The table gives calculated values for 13 crystals that contain cobalt. It shows the Debye temperature and elastic constant C44. We used MACE-MPA-0 in MACE for all of them.

| crystal | elastic Debye temperature (K) | C44 (GPa) |
|---|---|---|
| Al3Co2 (P-3m1) | 555 | 78.1 |
| NbCo6Mo (P-6m2) | 490 | 88.4 |
| Co5Ru3 (P3m1) | 488 | 94.8 |
| CoCu (R-3m) | 435 | 61.9 |
| Al7Co4Cu3 (P3m1) | 430 | 55.0 |
| NbCoGe (half-Heusler) | 421 | 82.5 |
| FeCo2Ni (P3m1) | 416 | 50.8 |
| Ta2Co7Mo4 (R3m) | 396 | 77.7 |
| CoCu3 (R-3m) | 366 | 45.1 |
| TiTa2Co8W (P3m1) | 360 | 60.7 |
| MnCoTeSe (P3m1) | 247 | 34.5 |
| HfCo2Cu (P3m1) | 204 | 27.1 |
| CoNiSi (half-Heusler) | 161 | 7.3 |

The Debye temperature and the elastic constant C44 tend to rise together. A crystal with a higher Debye temperature usually has a higher elastic constant C44 too. Al7Co4Cu3 does not fit the trend when compared with Ta2Co7Mo4. It has the higher Debye temperature of the two (430 K and 396 K). However, its elastic constant C44 is lower (55.0 GPa and 77.7 GPa). In the table, the Debye temperature ranges from 161 K for CoNiSi to 555 K for Al3Co2. So Al3Co2 has the highest Debye temperature and CoNiSi the lowest Debye temperature.